# Table of computed ionisation energy, band gap and electron affinity for films with (110) faces

We report the ionisation energy, band gap and electron affinity of 7 films with (110) faces. Every value results from a calculation with revPBE in Quantum ESPRESSO. We relax all crystal structures with PBEsol before these calculations.

| crystal | crystal structure | film | ionisation energy (eV) | band gap (eV) | electron affinity (eV) |
|---|---|---|---|---|---|
| BP(110) | zinc blende | 14.4 Å | 5.43 | 0.39 | 5.0 |
| ZnCdTe2(110) | – | 9 Å, Te at the surface | 5.14 | 1.73 | 3.4 |
| Al5In2N7(110) | – | 11 Å, In at the surface | 4.36 | 0.48 | 3.9 |
| AlN(110) | – | 11 Å, Al at the surface | 5.44 | 2.66 | 2.8 |
| CdTe(110) | zinc blende | 11.6 Å | 5.11 | 1.44 | 3.7 |
| ZnCdTeSe(110) | – | 9 Å, Se at the surface | 5.35 | 1.38 | 4.0 |
| SiGe(110) | zinc blende | 5.9 Å, H-capped | 4.66 | 1.59 | 3.1 |

With 2.66 eV, AlN(110) reaches the largest band gap of the set. BP(110) marks the other end with 0.39 eV. The electron affinity and the band gap run in opposite directions: where the electron affinity is larger, the band gap is usually smaller. Compared with SiGe(110), ZnCdTe2(110) has a larger electron affinity (3.4 eV against 3.1 eV), yet a larger band gap (1.73 eV against 1.59 eV), contrary to the trend.